Table of electron affinity, band gap and ionisation energy: sheets that contain selenium

The table below lists the electron affinity, band gap and ionisation energy of 6 sheets that contain selenium, all calculated with PW91 in GPAW. Before these calculations, the crystal structures had been relaxed with rev-vdW-DF2.

```
crystal                     form  electron affinity (eV)  band gap (eV)  ionisation energy (eV)
MoSe2                   4 layers                   4.129            1.0                    5.08
GeSe                    4 layers                   3.665            1.0                    4.62
WSe2      turned 180°, Se over W                   3.639            1.4                    5.03
WMoTe3Se                2 layers                   3.592            0.9                    4.52
Ge2SeS                  2 layers                   3.519            1.2                    4.70
PbSe                    3 layers                   3.511            1.0                    4.47
```

Looking at electron affinity and ionisation energy side by side, most crystals with a larger electron affinity also show a higher ionisation energy. The trend does not hold for GeSe and WSe2. GeSe has a larger electron affinity than WSe2 (3.665 eV and 3.639 eV). Its ionisation energy of 4.62 eV is still lower than the 5.03 eV of WSe2. The highest ionisation energy in this set belongs to MoSe2 (5.08 eV). The lowest belongs to PbSe (4.47 eV).